Using VASP 6.6.1 with PBEsol, we calculated the entropy at 298 K and heat capacity at 300 K for 15 crystals that contain lutetium. The table shows what came out.

| crystal | structure | entropy at 298 K (J/(K·mol of atoms)) | isobaric heat capacity at 300 K (J/(K·mol of atoms)) |
|---|---|---|---|
| LuAu | CsCl type | 53 | 25.57 |
| LuIn3 | Cu3Au type | 46 | 25.57 |
| LuPd | CsCl type | 47 | 25.47 |
| LuAu2 | I4/mmm | 47 | 25.32 |
| LuZn | CsCl type | 44 | 25.28 |
| Lu3YPt4Sb4 | P-43m | 40 | 24.51 |
| LuYPt2Sb2 | P-4m2 | 39 | 24.47 |
| LuZrRu2 | Heusler | 35 | 24.41 |
| LuYNi2Sb2 | P-4m2 | 35 | 24.18 |
| LuY3Ni4Sb4 | P-43m | 34 | 24.16 |
| Na3LuY2S6 | C2/m | 31 | 23.72 |
| LuCo3B2 | P6/mmm | 23 | 21.09 |
| LiLuO2 | I4_1/amd | 23 | 20.71 |
| Lu2Si2O7 | C2/m | 18 | 17.33 |
| Lu3TiH8 | Pm-3m | 13 | 10.40 |

Crystals with a higher entropy at 298 K mostly have a higher heat capacity at 300 K as well. The tendency does not hold everywhere. Compare LuPd and LuIn3: the entropy at 298 K is 47 J/(K·mol of atoms) for LuPd and 46 J/(K·mol of atoms) for LuIn3, while the heat capacity at 300 K is 25.47 J/(K·mol of atoms) for LuPd and 25.57 J/(K·mol of atoms) for LuIn3, so the heat capacity at 300 K of LuPd is lower.